**Volume per atom and band gap across a set of crystals of three elements**

This table covers 8 crystals of three elements. For each crystal it gives volume per atom and band gap. The values come from PBEsol+D3(BJ) calculations run in GPAW.

| crystal | structure | volume per atom (Å³) | band gap (eV) |
|---|---|---|---|
| Cd2TeSe | P-4m2 | 29.844 | 0.484 |
| CaMg2Sb2 | P-3m1 | 26.492 | 0.628 |
| Al3Sb2As | I-4m2 | 26.173 | 0.942 |
| Cd2SeS | P-4m2 | 25.486 | 0.743 |
| Ag2AuSn | P-6m2 | 18.006 | 0.000 |
| Al2GaN3 | Cmc2_1 | 10.776 | 3.369 |
| CaH2O2 | P-3m1 | 10.068 | 4.358 |
| Mg2SiO4 | spinel | 9.308 | 5.066 |

Sorting by band gap gives a rough picture of the volume per atom. Crystals with a larger band gap mostly have a smaller volume per atom. CaMg2Sb2 and Ag2AuSn are an example of an exception. Although the band gap of CaMg2Sb2 is larger, at 0.628 eV against 0.000 eV, its volume per atom is larger, at 26.492 Å³ against 18.006 Å³. Of all crystals in the table, Cd2TeSe has the largest volume per atom, with 29.844 Å³. Mg2SiO4 has the smallest, with 9.308 Å³.